Take 14 crystals of four elements. Their density, volume per atom, minimum direct gap and formation energy, as listed below, were obtained from PBEsol calculations in VASP 6.6.1.

| crystal | structure | density (g/cm³) | volume per atom (Å³) | minimum direct gap (eV) | formation energy (eV/atom) |
|---|---|---|---|---|---|
| Zn2AlAgSe4 | I-42m | 5.2 | 23.246 | 1.051 | −0.61 |
| MgGeSnS3 | P3m1 | 4.3 | 20.256 | 0.294 | −0.69 |
| GaCu2BiO4 | P-3m1 | 7.1 | 13.649 | 1.232 | −0.98 |
| Sc2GeTe2Se2 | Imm2 | 5.4 | 25.395 | 0.240 | −0.98 |
| Mg4Te2SeS | P3m1 | 3.4 | 28.555 | 1.661 | −1.03 |
| Mg4SnSe3S2 | R-3m | 4.2 | 20.351 | 1.633 | −1.14 |
| YSc2GaN4 | Imm2 | 5.4 | 11.751 | 0.281 | −1.46 |
| CaSn2PbO6 | P4mm | 7.1 | 13.517 | 2.135 | −1.85 |
| TiWH2O6 | R3 | 6.5 | 8.447 | 2.450 | −1.90 |
| ScAlCu2O4 | P-6m2 | 4.8 | 11.276 | 2.119 | −2.23 |
| LaYGa2O6 | Fm-3m | 6.8 | 11.239 | 2.957 | −2.66 |
| HfTi2GeO8 | P422 | 6.7 | 9.777 | 0.562 | −2.71 |
| CaZrMoO6 | P312 | 4.5 | 13.278 | 2.875 | −2.81 |
| YScSi2O7 | C2 | 3.8 | 12.129 | 4.912 | −3.31 |

In the table, Mg4Te2SeS has the largest volume per atom. That value is 28.555 Å³. At the other end sits TiWH2O6, with 8.447 Å³. Put the volume per atom next to the formation energy. Where the volume per atom is larger, the formation energy is mostly higher as well.

YScSi2O7 and TiWH2O6 break the pattern. The volume per atom of YScSi2O7 is larger: 12.129 Å³ against 8.447 Å³. But its formation energy is lower: −3.31 eV/atom against −1.90 eV/atom. Look at the 4 crystals that contain selenium. On average their volume per atom is 24.387 Å³. For the rest it is 12.532 Å³.